## Crystals of space group Pm-3m: elastic constant C11, mean nearest-neighbour distance, density and Debye temperature

Using VASP with r2SCAN, the elastic constant C11, mean nearest-neighbour distance, density and Debye temperature were calculated for 10 crystals of space group Pm-3m. The table below shows what came out.

\begin{tabular}{lrrrr}
\hline
crystal & C11 (GPa) & mean nearest-neighbour distance (Å) & density (g/cm³) & elastic Debye temperature (K) \\
\hline
EuB6 & 457 & 1.869 & 5.033 & 726.25 \\
Hf4C3N & 562 & 2.301 & 13.010 & 572.29 \\
Sc3AlO & 193 & 2.372 & 3.513 & 570.10 \\
Sc3SnC & 236 & 2.453 & 4.743 & 531.25 \\
Sc3PbC & 222 & 2.466 & 6.226 & 448.28 \\
Y3AlP4 & 196 & 2.794 & 3.973 & 445.82 \\
Mg3GaAs & 94 & 2.686 & 2.959 & 296.99 \\
Sr3BiN & 103 & 2.832 & 5.639 & 286.13 \\
K3SeF & 59 & 2.759 & 2.702 & 273.01 \\
Ba3GeO & 84 & 2.907 & 5.369 & 239.31 \\
\hline
\end{tabular}

Among these crystals, the elastic constant C11 is highest for Hf4C3N, where it reaches 562 GPa. It is lowest for K3SeF, at 59 GPa. There is a tendency in the table: where the elastic constant C11 is higher, the Debye temperature is usually higher as well. It is a tendency, not a strict law, so some crystals may not follow it. One exception is given by Sc3PbC and Sc3AlO, with values of elastic constant C11 of 222 GPa and 193 GPa and values of Debye temperature of 448.28 K and 570.10 K. Here the crystal with the higher elastic constant C11, Sc3PbC, has the lower Debye temperature. On average, the elastic constant C11 is 340 GPa for the 3 crystals that contain carbon and 169 GPa for all the others.